In this example, the unnamed code and HISS were used to calculate the gap between filled and empty levels and maximum atomic spin moment for 10 point defects in crystals that contain oxygen, and the results are collected in the table below. These calculations start from structures that had already been relaxed with HSE06.

```
crystal    crystal structure                      defect  gap between filled and empty levels (eV)  max. spin moment of an atom (μB)
NbAlO4                  C2/m  Sn-doped, cell of 36 atoms                                     2.170                               0.5
Ba2LaNbO6               C2/m   P-doped, cell of 40 atoms                                     1.912                               0.5
HfO2                  Pca2_1                     12.5% H                                     1.205                               0.1
SrAl4O7                 C2/c   P-doped, cell of 24 atoms                                     2.544                               0.4
Y2Si2O7               P2_1/m  Fe-doped, cell of 44 atoms                                     3.305                               3.2
Sr3Ti2O7              I4/mmm   P-doped, cell of 48 atoms                                     2.037                               0.5
MgTi2O5                 Cmcm   P-doped, cell of 48 atoms                                     2.790                               0.5
AuPO4                   C2/c  Ge-doped, cell of 36 atoms                                     2.816                               0.7
Ca2SnO4                 Pbam   V-doped, cell of 28 atoms                                     4.821                               0.9
BiFeO3                   R3c   P-doped, cell of 40 atoms                                     3.701                               4.2
```

The largest gap between filled and empty levels belongs to V-doped Ca2SnO4, at 4.821 eV. At the other end sits HfO2 with 12.5% H, whose gap between filled and empty levels of 1.205 eV is the smallest in the table. One trend stands out: when the maximum atomic spin moment is larger, the gap between filled and empty levels is in most cases larger too. Not every pair follows it. Compare P-doped Ba2LaNbO6 and P-doped SrAl4O7: the maximum atomic spin moment of P-doped Ba2LaNbO6 is 0.5 μB, that of P-doped SrAl4O7 is 0.4 μB, but for the gap between filled and empty levels we find 1.912 eV for P-doped Ba2LaNbO6 and 2.544 eV for P-doped SrAl4O7, so the gap between filled and empty levels of P-doped Ba2LaNbO6 is smaller.